### Volume per atom and formation energy for a set of crystals of space group Pnma

Here we list volume per atom and formation energy for 17 crystals of space group Pnma. The calculations used SevenNet-0+D3(BJ) and were run in SevenNet. Note on mean atomic mass: it is derived from the formula alone.

\begin{tabular}{lrrr}
\hline
crystal & mean atomic mass (u) & volume per atom (Å³) & formation energy (eV/atom) \\
\hline
BiF3 & 66.49 & 13.40 & -2.464 \\
MgSiO3 & 20.08 & 8.13 & -2.771 \\
Sb2Te3 & 125.26 & 31.59 & -0.099 \\
BaO2 & 56.44 & 17.10 & -1.971 \\
H3OF & 7.60 & 8.04 & -1.394 \\
TaAsO5 & 47.98 & 16.07 & -2.054 \\
BiSI & 122.65 & 29.85 & -0.664 \\
CsPbBr3 & 115.96 & 37.56 & -1.560 \\
LaInO3 & 60.35 & 14.20 & -2.642 \\
K2SnO3 & 40.82 & 17.67 & -1.774 \\
CaF2 & 26.02 & 12.48 & -3.946 \\
Mg2SiO4 & 20.10 & 10.39 & -2.941 \\
SbSI & 93.57 & 28.94 & -0.560 \\
NbAsO5 & 35.40 & 16.30 & -1.866 \\
Sb2Se3 & 96.09 & 26.06 & -0.301 \\
Sb2S3 & 67.94 & 22.74 & -0.397 \\
CO2 & 14.67 & 13.78 & -1.355 \\
\hline
\end{tabular}

Sorting by volume per atom roughly sorts by formation energy too. Crystals with a larger volume per atom mostly have a higher formation energy. Compare LaInO3 and H3OF. LaInO3 has the larger volume per atom, 14.20 Å³ against 8.04 Å³. But its formation energy is lower, −2.642 eV/atom against −1.394 eV/atom. Sb2Te3 has the highest formation energy in the table, −0.099 eV/atom. CaF2 has the lowest formation energy, −3.946 eV/atom. The formation energy increases step by step down the group: Sb2S3 −0.397 eV/atom, Sb2Se3 −0.301 eV/atom, Sb2Te3 −0.099 eV/atom.